Below are 13 zinc-doped crystals with their change in volume per atom, substitution energy, maximum gap near the Fermi level and distance to the site's neighbours. The values come from calculations with r2SCAN, run in the unnamed plane-wave code.

| crystal | crystal structure | defect | change in volume (%) | substitution energy (eV) | max. gap near the Fermi level (eV) | mean distance to neighbours (Å) |
|---|---|---|---|---|---|---|
| LaAlO3 | Imma | Zn-doped, cell of 40 atoms | 1.7 | 6.7 | 4.05 | 2.005 |
| MgAl2O4 | Imma | Zn-doped, cell of 28 atoms | 1.8 | 6.2 | 4.87 | 2.044 |
| NaLi4F5 | I4/mmm | Zn-doped, cell of 50 atoms | 4.0 | 5.3 | 5.55 | 2.262 |
| Sr3LiSbO6 | R-3c | Zn-doped, cell of 44 atoms | 1.5 | 3.9 | 3.65 | 2.277 |
| GaBiTeO6 | P312 | Zn-doped, cell of 54 atoms | -0.3 | 2.8 | 2.78 | 2.062 |
| CdSiP2 | I-42d | Zn-doped, cell of 32 atoms | 0.8 | 1.9 | 1.66 | 2.348 |
| AlGaInP3 | P3m1 | Zn-doped, cell of 24 atoms | -0.6 | 1.5 | 1.58 | 2.383 |
| Al4Ga3P7 | R3m | Zn-doped, cell of 42 atoms | -0.1 | 1.2 | 1.58 | 2.366 |
| ScInCu2O4 | P-3m1 | Zn-doped, −1% biaxial strain in the (0001) plane, cell of 32 atoms | -0.6 | 1.1 | 1.52 | 2.128 |
| Ga5InAs6 | P3m1 | Zn-doped, cell of 48 atoms | -0.3 | 0.6 | 0.57 | 2.445 |
| Ga3InAs4 | Amm2 | Zn-doped, cell of 32 atoms | -1.8 | 0.4 | 0.46 | 2.425 |
| GaCuSe2 | P-4m2 | Zn-doped, cell of 32 atoms | -0.2 | 0.0 | 0.39 | 2.453 |
| CdAg2SiS4 | Pmn2_1 | Zn-doped, cell of 32 atoms | -1.8 | -0.2 | 1.59 | 2.367 |

The mean change in volume per atom is -0.8 % for the 4 crystals that contain indium and 0.8 % for the rest. A higher substitution energy goes with a larger change in volume per atom in most cases here. This does not hold for Zn-doped AlGaInP3 and Zn-doped GaCuSe2. Zn-doped AlGaInP3 has the higher substitution energy of the two, 1.5 eV against 0.0 eV. Its change in volume per atom of -0.6 % is smaller than the -0.2 % of Zn-doped GaCuSe2.

The defects carry no charge. Atoms are exchanged with the pure elements in the energies given.